Calculated work function and mean nearest-neighbour distance of films that contain silicon

The table below lists the work function and mean nearest-neighbour distance of 10 films that contain silicon. All values were calculated with PBEsol in VASP.

| crystal | crystal structure | film | work function (eV) | mean nearest-neighbour distance (Å) |
|---|---|---|---|---|
| ZrPtSi(001) | Pnma | 3.8 Å | 3.650 | 2.4711 |
| TiSi2(001) | Fddd | 4.2 Å | 4.063 | 2.4719 |
| HfNiSi(110) | half-Heusler | 6.1 Å | 4.158 | 2.3846 |
| Ta2Si3Ge(010) | Amm2 | 7.0 Å | 4.226 | 2.6373 |
| HfPdSi(010) | Pnma | 3.9 Å | 4.439 | 2.5417 |
| MoSiGe(001) | – | 8 Å, Ge at the surface | 4.474 | 2.5946 |
| ZrSiTe(100) | P4/nmm | 5.5 Å | 4.514 | 2.7274 |
| ZrCuSiAs(100) | P4/nmm | 9.1 Å | 4.559 | 2.5114 |
| PtRh2Si2(0001) | – | 10 Å, Pt at the surface | 4.894 | 2.3802 |
| NiSi2AsP2(010) | – | 11 Å, As at the surface | 5.222 | 2.2725 |

Of the crystals in the table, ZrSiTe(100) has the largest mean nearest-neighbour distance, 2.7274 Å, and NiSi2AsP2(010) has the smallest, 2.2725 Å. If we compare mean nearest-neighbour distance and work function, no consistent pattern emerges in this set.